**Results for crystals that contain magnesium: Debye temperature, volume per atom and minimum direct gap**

For 9 crystals that contain magnesium, I calculated the Debye temperature, volume per atom and minimum direct gap with PBE, using VASP. The values are collected below. Unlike the other columns, the mean atomic mass is taken from the formula rather than from any calculation.

\begin{tabular}{lrrrr}
\hline
crystal & elastic Debye temperature (K) & volume per atom (Å³) & minimum direct gap (eV) & mean atomic mass (u) \\
\hline
Mg2SiSnO6 (R3) & 667 & 10.29 & 3.5 & 29.14 \\
Mg2Cd2TeSe3 (Cm) & 197 & 29.94 & 1.0 & 79.74 \\
MgHgSe2 (P-4m2) & 179 & 28.76 & 0.6 & 95.71 \\
MgTe (wurtzite) & 186 & 34.46 & 2.4 & 75.95 \\
MgZn5O6 (Cm) & 418 & 12.37 & 1.1 & 37.27 \\
MgHfAs2 (I-42d) & 171 & 27.95 & 1.7 & 88.16 \\
MgHgS2 (P3m1) & 216 & 24.97 & 0.8 & 72.25 \\
SrLi2MgP2O8 (P-3) & 586 & 11.00 & 5.7 & 22.55 \\
Li2MgPbP2O8 (P-3) & 486 & 11.13 & 4.9 & 31.09 \\
\hline
\end{tabular}

The Debye temperature and the mean atomic mass broadly move in opposite directions. Crystals with a higher Debye temperature mostly have a lower mean atomic mass. One departure from the trend: Mg2SiSnO6 has a higher Debye temperature than SrLi2MgP2O8 (667 K versus 586 K), while its mean atomic mass is higher (29.14 u versus 22.55 u). A mean Debye temperature of 539 K is found for the 4 crystals that contain oxygen, compared with 190 K for the remainder.